Computed substitution energy, distance to the site's neighbours and change in volume per atom for copper-doped crystals

The table below lists the substitution energy, distance to the site's neighbours and change in volume per atom of 9 copper-doped crystals, all calculated with r2SCAN+SOC in the unnamed plane-wave code.

| crystal | crystal structure | defect | substitution energy (eV) | mean distance to neighbours (Å) | change in volume (%) |
|---|---|---|---|---|---|
| Ag2S3 | Fdd2 | Cu-doped, cell of 30 atoms | −0.21 | 2.231 | −6.13 |
| Ba3Al3Ga2 | P6_3/mmc | Cu-doped, cell of 32 atoms | 1.04 | 2.475 | −0.38 |
| AlRu | CsCl type | Cu-doped, cell of 32 atoms | 2.39 | 2.557 | −0.31 |
| Ta2Si | I4/mcm | Cu-doped, cell of 24 atoms | 1.36 | 2.599 | −0.08 |
| AlPt | P2_13 | Cu-doped, cell of 32 atoms | 1.33 | 2.626 | −0.38 |
| TaBe2 | cubic Laves | Cu-doped, cell of 24 atoms | 0.58 | 2.713 | −2.70 |
| PtMo3 | Pm-3n | Cu-doped, cell of 32 atoms | 0.88 | 2.735 | −0.68 |
| Ag | P6_3/mmc | Cu-doped, cell of 36 atoms | 0.42 | 2.854 | −0.87 |
| Nb3Au2 | I4/mmm | Cu-doped, cell of 25 atoms | 0.53 | 2.985 | −1.10 |

There is a general tendency for the change in volume per atom to be larger in crystals whose substitution energy is higher. Cu-doped TaBe2 and Cu-doped Ag go against this: Cu-doped TaBe2 has the higher substitution energy of the two (0.58 eV against 0.42 eV), yet its change in volume per atom is smaller (−2.70 % against −0.87 %). The change in volume per atom ranges from −6.13 % for Cu-doped Ag2S3 up to −0.08 % for Cu-doped Ta2Si.

The defects are neutral, and their energies refer to atoms exchanged with the pure elements.